### Calculated values for crystals of space group Pm, density, formation energy and mean nearest-neighbour distance

For 17 crystals of space group Pm we calculated the density, formation energy and mean nearest-neighbour distance with r2SCAN, using VASP. The results are collected in the table below.

| crystal | density (g/cm³) | formation energy (eV/atom) | mean nearest-neighbour distance (Å) |
|---|---|---|---|
| TiTa2VC2 | 10.448 | -0.6815 | 2.098 |
| ZrSi3Ge2N8 | 4.259 | -0.9196 | 1.775 |
| Al7BSb4As4 | 4.102 | -0.2175 | 2.447 |
| Hf3NiSi4 | 9.086 | -0.5685 | 2.465 |
| ZrTa3Si3Ge | 10.257 | -0.4572 | 2.530 |
| Cd2HgTe3 | 6.327 | -0.4367 | 2.840 |
| MgZn5TeSe3S2 | 4.671 | -0.9012 | 2.413 |
| Bi4Se4I3Cl | 6.369 | -0.6025 | 2.862 |
| TiTaNb2O8 | 6.516 | -2.9673 | 1.969 |
| TaNbSb2O10 | 5.876 | -2.2221 | 1.915 |
| Si3Ge3Sn2 | 4.559 | 0.1093 | 2.449 |
| TiNb2WO8 | 6.672 | -2.7235 | 1.979 |
| Sc3Al3B2N8 | 3.374 | -1.3454 | 1.785 |
| ZnCd2HgSe4 | 6.101 | -0.6271 | 2.563 |
| ZrSi4Sn3S2O14 | 4.610 | -2.2470 | 1.734 |
| K6Au2Si3Ge5 | 3.735 | -0.2697 | 2.792 |
| Mg3Zn2CdO6 | 4.556 | -2.1757 | 1.977 |

Sorting by formation energy and by mean nearest-neighbour distance gives broadly similar orders, since crystals with a higher formation energy tend to have a larger mean nearest-neighbour distance. Si3Ge3Sn2 and Bi4Se4I3Cl go against this tendency. The formation energy of Si3Ge3Sn2 (0.1093 eV/atom) is higher than that of Bi4Se4I3Cl (-0.6025 eV/atom), yet its mean nearest-neighbour distance (2.449 Å) is smaller than the mean nearest-neighbour distance of Bi4Se4I3Cl (2.862 Å). The mean nearest-neighbour distance spans a range from 1.734 Å for ZrSi4Sn3S2O14 up to 2.862 Å for Bi4Se4I3Cl.